Set: 15 crystals that contain oxygen. Quantities: density and basal-plane phonon-limited electron mobility at 300 K. Source: r2SCAN calculations in VASP 6.6.1. The mobility also draws on other calculations: HSE06 bands from VASP, and GGA electron–phonon couplings from Quantum ESPRESSO. The mean atomic mass is not a calculated result. It follows from the formula.

| crystal | density (g/cm³) | basal-plane phonon-limited electron mobility at 300 K (cm²/(V s)) | mean atomic mass (u) |
|---|---|---|---|
| HfPbO3 (R3m) | 10.126 | 72 | 86.7 |
| BaTaNO2 (P4mm) | 8.467 | 79 | 72.9 |
| HfSnO3 (R3m) | 8.063 | 97 | 69.0 |
| ZrSeO (P4/nmm) | 6.862 | 238 | 62.1 |
| HfGeO3 (R3m) | 7.138 | 52 | 59.8 |
| SnO2 (rutile) | 6.869 | 324 | 50.2 |
| ZrSO (P4/nmm) | 5.595 | 237 | 46.4 |
| ZnO (R3m) | 5.685 | 372 | 40.7 |
| MgGaInO4 (R3m) | 5.555 | 271 | 39.0 |
| Ga2O3 (R3m) | 6.065 | 224 | 37.5 |
| MgZn3O4 (R-3m) | 6.121 | 287 | 35.6 |
| MgZn2O3 (P-3m1) | 5.853 | 259 | 33.8 |
| Al2CO (I-42d) | 3.054 | 388 | 20.5 |
| MgO (NiAs type) | 3.575 | 282 | 20.2 |
| MgO (P4_2/mnm) | 2.722 | 283 | 20.2 |

The basal-plane phonon-limited electron mobility at 300 K is highest for Al2CO and lowest for HfGeO3. The two values are 388 cm²/(V s) and 52 cm²/(V s). In most cases, where the density is higher, the basal-plane phonon-limited electron mobility at 300 K is lower. The trend fails for SnO2 against ZrSO. Density: 6.869 g/cm³ and 5.595 g/cm³. Basal-plane phonon-limited electron mobility at 300 K: 324 cm²/(V s) and 237 cm²/(V s). The basal-plane phonon-limited electron mobility at 300 K of SnO2 is higher despite the higher density. One element changes down a group: HfGeO3 52 cm²/(V s), HfSnO3 97 cm²/(V s), HfPbO3 72 cm²/(V s). The basal-plane phonon-limited electron mobility at 300 K does not move in one direction throughout.